Calculated electron affinity and band gap of films that contain gallium

The table lists the electron affinity and band gap of 14 films that contain gallium, calculated with PBE+D3 in CP2K. Before these calculations, we relax all crystal structures with PBE.

```
crystal            crystal structure    film  electron affinity (eV)  band gap (eV)
Cs2GaAgF6(110)                 Fm-3m  12.7 Å                    3.70           2.71
Ga2O3(0001)                     R-3c   9.1 Å                    4.24           2.59
GaInSbP(11-20)                   R3m   4.3 Å                    3.70           1.57
Ga5SbAs2P2(11-20)                R3m   4.1 Å                    3.78           1.56
Al2GaSb3(11-20)                 P3m1   4.4 Å                    3.72           1.30
GaInAsN(11-20)                   R3m   3.7 Å                    3.84           1.26
Ga2AsP(11-20)                    R3m   8.0 Å                    3.99           1.20
GaAlAs2(11-20)                   R3m   8.1 Å                    4.07           1.14
Ga4SbAsP2(11-20)                 R3m   8.1 Å                    3.84           1.06
GaAs(10-10)                 wurtzite  14.1 Å                    4.24           0.65
GaInBi2(11-20)                  P3m1   9.4 Å                    3.86           0.49
GaIn4As3P2(100)                 Imm2   6.4 Å                    4.54           0.46
GaInAs2(11-20)                   R3m   6.3 Å                    4.54           0.44
Al2Ga2InSb5(100)                Imm2   6.7 Å                    4.52           0.19
```

Crystals with a larger band gap mostly have a smaller electron affinity. Counter to this tendency, the electron affinity of Ga2O3(0001) (4.24 eV) is larger than that of Ga4SbAsP2(11-20) (3.84 eV), even though the band gap of Ga2O3(0001) is larger (2.59 eV vs 1.06 eV).